Using GPAW 26.7.0 with RPBE, we computed the density of states near the Fermi level and work function for a set of 17 films that contain boron, listed in the table that follows. The crystal structures were relaxed beforehand with PBEsol.

| crystal | crystal structure | film | DOS within 0.2 eV of the Fermi level (states/eV per atom) | work function (eV) |
|---|---|---|---|---|
| LiB2C4(010) | Amm2 | 11.8 Å | 0.431 | 5.8 |
| MnCoB4(110) | Pmm2 | 9.4 Å | 0.381 | 5.0 |
| Co3B2P(010) | – | 11 Å, P at the surface | 0.748 | 5.0 |
| CoB(001) | Pnma | 3.9 Å | 1.127 | 4.9 |
| FeB(001) | – | 7 Å, B at the surface | 0.784 | 4.8 |
| Fe5B3P2(001) | – | 7 Å, P at the surface | 0.619 | 4.8 |
| AlB2(11-20) | P6/mmm | 12.0 Å | 0.163 | 4.6 |
| MnFeCo2B4(010) | – | 8 Å, Mn at the surface | 0.680 | 4.4 |
| FeCoB2(010) | – | 8 Å, Fe at the surface | 0.761 | 4.3 |
| GaB2P3(10-10) | – | 8 Å, Ga at the surface | 0.338 | 4.3 |
| InB2P3(10-10) | – | 8 Å, In at the surface | 0.360 | 4.1 |
| Ga2Fe5B3(001) | – | 7 Å, Ga at the surface | 0.649 | 4.1 |
| Ta3W2B5(001) | – | 8 Å, W at the surface | 0.525 | 4.0 |
| Ta3Mo2B5(001) | – | 8 Å, Mo at the surface | 0.525 | 3.9 |
| Al2Fe5B3(001) | – | 7 Å, Al at the surface | 0.629 | 3.9 |
| TaB(001) | – | 8 Å, Ta at the surface | 0.243 | 3.5 |
| AlCo3B2(010) | – | 11 Å, Al at the surface | 0.639 | 3.0 |

The density of states near the Fermi level spans from 0.163 states/eV per atom for AlB2(11-20) up to 1.127 states/eV per atom for CoB(001). There is no clear link between the density of states near the Fermi level and the work function in these results. Of all the crystals, 6 contain cobalt. Their mean density of states near the Fermi level is 0.723 states/eV per atom, against 0.479 states/eV per atom for the remaining ones.